# Computed defect formation energy, maximum shift of a host atom and outward shift of the neighbours for a set of silicon vacancies in crystals that contain germanium

The table lists the defect formation energy, maximum shift of a host atom and outward shift of the neighbours of 9 silicon vacancies in crystals that contain germanium. All values were calculated with PET-MAD-S 1.6 in UPET.

| crystal | crystal structure | defect | defect formation energy (eV) | max. shift of a host atom (Å) | mean outward shift of neighbours (Å) |
|---|---|---|---|---|---|
| Si5Ge2SnC4 | Cm | Si vacancy (site 2 of 5), cell of 23 atoms | 0.183 | 1.82 | -0.4 |
| Si3Ge2Sn | P3m1 | Si vacancy (next to 3 Si and 1 Sn), cell of 23 atoms | 1.754 | 2.00 | -0.5 |
| Nb2Mo2Si5Ge3 | Amm2 | Si vacancy (next to 1 Ge, 3 Mo, 2 Nb and 4 Si), cell of 35 atoms | 2.426 | 0.11 | 0.0 |
| Ti6SiGe2 | P-62m | Si vacancy, cell of 53 atoms | 2.687 | 0.30 | -0.1 |
| Si3GeSn | R3m | Si vacancy (site 1 of 6), cell of 29 atoms | 3.014 | 1.59 | -0.5 |
| Si8GeSn | R3m | Si vacancy (site 8 of 8), cell of 29 atoms | 3.281 | 0.37 | -0.2 |
| Si13Ge3 | Cm | Si vacancy (site 12 of 13), cell of 31 atoms | 3.534 | 0.38 | -0.2 |
| SiGe | Cm | Si vacancy (site 6 of 6), cell of 35 atoms | 3.657 | 0.40 | -0.3 |
| Si3GeSn2C4 | P3m1 | Si vacancy (next to 4 C), cell of 39 atoms | 5.496 | 0.36 | 0.3 |

In most cases, a larger maximum shift of a host atom goes with a smaller outward shift of the neighbours. A counterexample is found in the Si vacancy in Si5Ge2SnC4 and the Si vacancy in Si3GeSn. With 1.82 Å against 1.59 Å, the Si vacancy in Si5Ge2SnC4 has the larger maximum shift of a host atom. With -0.4 Å against -0.5 Å, its outward shift of the neighbours is still larger than that of the Si vacancy in Si3GeSn.